# Nitrogen-doped crystals, calculated maximum gap near the Fermi level and distance to the site's neighbours

The table lists maximum gap near the Fermi level and distance to the site's neighbours for 17 nitrogen-doped crystals, calculated with r2SCAN in the unnamed plane-wave code.

| crystal | crystal structure | defect | max. gap near the Fermi level (eV) | mean distance to neighbours (Å) |
|---|---|---|---|---|
| In2O3 | Pbcn | N-doped, cell of 40 atoms | 1.2 | 2.26 |
| ZrO2 | rutile | N-doped, cell of 24 atoms | 2.2 | 2.17 |
| ZnSnP2 | I-42d | N-doped, cell of 32 atoms | 0.7 | 2.14 |
| SnO2 | I4_1/amd | N-doped, cell of 30 atoms | 2.1 | 2.12 |
| MgZnO2 | P4/mmm | N-doped, cell of 32 atoms | 1.5 | 2.11 |
| KNbO3 | Amm2 | N-doped, cell of 40 atoms | 1.0 | 2.04 |
| GeSnO4 | P2/c | N-doped, cell of 24 atoms | 2.2 | 2.04 |
| Na2TaNbO6 | R3 | N-doped, cell of 30 atoms | 1.1 | 2.04 |
| Zn2Cd2SeS3 | P3m1 | N-doped, cell of 32 atoms | 1.3 | 2.03 |
| GeC | P3m1 | N-doped, cell of 40 atoms | 1.4 | 2.02 |
| Al2CS | R3m | N-doped, −3.6% biaxial strain in the (0001) plane, cell of 28 atoms | 1.2 | 1.94 |
| NiMoO4 | P2/c | N-doped, cell of 24 atoms | 0.7 | 1.89 |
| Zn4SiSnO8 | F-43m | N-doped, cell of 56 atoms | 1.4 | 1.78 |
| Ni2SiO4 | spinel | N-doped, cell of 28 atoms | 1.1 | 1.76 |
| K6Si2O7 | P2_1/c | N-doped, cell of 30 atoms | 2.0 | 1.73 |
| CrIn2TeO8 | Cmmm | N-doped, cell of 24 atoms | 0.6 | 1.62 |
| Na2MgC2O6 | R-3 | N-doped, cell of 44 atoms | 2.7 | 1.31 |

In this set, the maximum gap near the Fermi level does not follow the distance to the site's neighbours in any clear way. Of the crystals listed, N-doped Na2MgC2O6 has the largest maximum gap near the Fermi level (2.7 eV) and N-doped CrIn2TeO8 the smallest maximum gap near the Fermi level (0.6 eV). For N-doped GeSnO4 and N-doped Zn2Cd2SeS3, the distance to the site's neighbours is nearly equal (2.04 Å, 2.03 Å), whereas the maximum gap near the Fermi level is clearly not (2.2 eV, 1.3 eV).